This record gives calculated defect formation energy and gap between filled and empty levels for 7 sulfur vacancies in crystals that contain sulfur. The calculations were run in GPAW with LDA.

\begin{tabular}{lrrrr}
\hline
crystal & crystal structure & defect & defect formation energy (eV) & gap between filled and empty levels (eV) \\
\hline
GeSnSeS3 & C2/m & S vacancy (next to 2 Ge and 1 Sn), cell of 23 atoms & 1.14 & 0.277 \\
Pt2TeS & – & S vacancy, sheet, cell of 35 atoms & 2.09 & 0.000 \\
Ge2TeS & Cm & S vacancy, cell of 35 atoms & 2.43 & 0.000 \\
Ge2SeS & R3m & S vacancy, cell of 27 atoms & 2.62 & 0.000 \\
Zn2Cd2SeS3 & Pmm2 & S vacancy (next to 2 Cd and 2 Zn), cell of 31 atoms & 3.24 & 1.611 \\
MgCdS2 & P3m1 & S vacancy (next to 1 Cd and 3 Mg), cell of 35 atoms & 3.71 & 1.936 \\
ZrSiS & P4/nmm & S vacancy, cell of 23 atoms & 3.85 & 0.000 \\
\hline
\end{tabular}

The data showed no consistent trend between the gap between filled and empty levels and the defect formation energy. Of all entries, the S vacancy in ZrSiS had the highest defect formation energy (3.85 eV) and the S vacancy in GeSnSeS3 the lowest (1.14 eV). All defects were neutral, and their energies referred to atoms exchanged with the pure elements.